# Distance to the site's neighbours, change in volume per atom and density of states near the Fermi level in a set of point defects in crystals that contain tungsten

For 10 point defects in crystals that contain tungsten, the distance to the site's neighbours, change in volume per atom and density of states near the Fermi level were obtained from PBEsol calculations carried out with Quantum ESPRESSO 7.5, and the results are collected in the following table.

| crystal | crystal structure | defect | mean distance to neighbours (Å) | change in volume (%) | DOS within 0.4 eV of the Fermi level (states/eV per atom) |
|---|---|---|---|---|---|
| HfW2 | cubic Laves | Y-doped, cell of 24 atoms | 3.1914 | 1.024 | 0.51 |
| NbW2 | cubic Laves | Hf-doped, cell of 24 atoms | 3.1276 | 0.548 | 0.90 |
| Pt2WMo | Pmm2 | 25% Au | 2.7874 | 1.512 | 0.66 |
| WMo2 | CdI2 type | 25% Zr | 2.7659 | 2.284 | 0.53 |
| WMo3 | Immm | 16.7% Ta | 2.7391 | 1.549 | 0.51 |
| Ti4WC5 | R-3m | 20% P | 2.4890 | 9.251 | 0.36 |
| VWN2 | P-6m2 | 25% O | 2.3272 | 5.301 | 0.41 |
| TiWN | P3m1 | Mn-doped, cell of 27 atoms | 2.0316 | -0.980 | 0.47 |
| W2Si3C5 | P3m1 | 20% N | 2.0263 | -2.089 | 0.41 |
| Ir3WO8 | R-3 | 12.5% N | 1.9248 | -0.022 | 0.25 |

A larger distance to the site's neighbours is usually accompanied by a higher density of states near the Fermi level in this table. An exception is Y-doped HfW2 compared with Pt2WMo with 25% Au. Its distance to the site's neighbours is larger: 3.1914 Å versus 2.7874 Å. Its density of states near the Fermi level is lower: 0.51 states/eV per atom versus 0.66 states/eV per atom.